# Table of shear modulus and band gap for crystals that contain tin

Below are 7 crystals that contain tin with their shear modulus and band gap. All values were calculated with WC using GPAW.

```
crystal     structure  shear modulus (GPa)  band gap (eV)
Ti3Sn      Cu3Au type                34.75          0.000
CuSnPF         P4/mmm                38.62          0.000
GeSn      zinc blende                30.73          0.000
SiSn      zinc blende                38.26          0.459
HfNiSn   half-Heusler                83.74          0.392
Mg2Sn    antifluorite                28.55          0.000
ZrNiSn   half-Heusler                79.42          0.508
```

Of all entries, HfNiSn has the highest shear modulus, at 83.74 GPa, and Mg2Sn the lowest, at 28.55 GPa. Where the band gap is larger, the shear modulus is mostly higher too. An exception: SiSn, with band gap 0.459 eV, has a shear modulus of 38.26 GPa, while CuSnPF, with band gap 0.000 eV, has 38.62 GPa. So SiSn has the larger band gap, but its shear modulus is lower.